For 6 crystals of three elements, effective electron mass and minimum direct gap were calculated with revPBE using VASP. The results are tabulated below. All structures had been relaxed with r2SCAN before these calculations. The mean atomic mass is not a calculated result but follows from the formula.

```
crystal   structure  mean atomic mass (u)  electron mass (mₑ)  minimum direct gap (eV)
TiSi3O8          P3                  21.7                4.35                      4.4
Mg4Zn3O7       C2/m                  29.0                0.29                      3.0
Si3SnO8          P3                  27.6                0.78                      3.7
Si3CO8           P3                  18.7                0.58                      6.1
Si3GeO8          P3                  23.7                0.64                      5.0
In2Ge2O7      Fd-3m                  44.3                0.20                      1.6
```

The minimum direct gap ranges from 1.6 eV for In2Ge2O7 to 6.1 eV for Si3CO8. The minimum direct gap and the mean atomic mass largely run against each other: a larger minimum direct gap usually comes with a lower mean atomic mass. An exception: the minimum direct gap of Si3GeO8 is larger than that of TiSi3O8 (5.0 eV against 4.4 eV), whereas its mean atomic mass is higher (23.7 u against 21.7 u).